Table of crystals of space group P6/mmm: elastic constant C13, formation energy and density

With SevenNet-0 in SevenNet, the elastic constant C13, formation energy and density were calculated for 17 crystals of space group P6/mmm. The results are listed in the table.

| crystal | C13 (GPa) | formation energy (eV/atom) | density (g/cm³) |
|---|---|---|---|
| CdFe | 7.14 | 0.372 | 7.45 |
| CaLi5 | 13.61 | 0.017 | 0.87 |
| LaH2F | 24.63 | -1.692 | 3.77 |
| LiGa2 | 28.04 | -0.275 | 4.79 |
| BaGa5 | 30.65 | -0.330 | 5.78 |
| InBi2 | 31.08 | 0.013 | 9.41 |
| Mn3ZnGe2 | 65.38 | -0.029 | 6.97 |
| Mn3CdGe2 | 68.47 | 0.003 | 7.07 |
| SrLaCu10 | 72.30 | -0.125 | 7.51 |
| NbFe6Sn6 | 72.59 | -0.012 | 8.66 |
| SrScCu10 | 75.76 | -0.094 | 7.09 |
| YbPd5 | 90.11 | -0.436 | 10.70 |
| SrPt6B2 | 105.52 | -0.507 | 13.66 |
| ThCo2H2 | 105.95 | -0.236 | 10.01 |
| YPt6B2 | 124.84 | -0.650 | 14.02 |
| NaPt3C | 135.29 | 0.041 | 13.72 |
| TaCo6Ge6 | 145.50 | -0.240 | 9.49 |

In most cases, a higher density goes with a higher elastic constant C13. Exceptions may occur. CdFe is an exception. Its density is higher than that of BaGa5 (7.45 g/cm³ against 5.78 g/cm³). Yet its elastic constant C13, 7.14 GPa, is lower than that of BaGa5, 30.65 GPa.

InBi2 and SrScCu10 form a further exception. Density: 9.41 g/cm³ for InBi2, 7.09 g/cm³ for SrScCu10. So the higher density belongs to InBi2. Elastic constant C13: 31.08 GPa for InBi2, 75.76 GPa for SrScCu10. Against the tendency, the elastic constant C13 of InBi2 is lower. At the top of the range in elastic constant C13 stands TaCo6Ge6, with 145.50 GPa. At the bottom stands CdFe, with 7.14 GPa. If only the 3 crystals that contain platinum are taken, the mean elastic constant C13 is 121.88 GPa. For the others, the mean is 59.37 GPa. Compare InBi2 and TaCo6Ge6. Their density is close (9.41 g/cm³, 9.49 g/cm³). Their elastic constant C13 clearly differs (31.08 GPa, 145.50 GPa).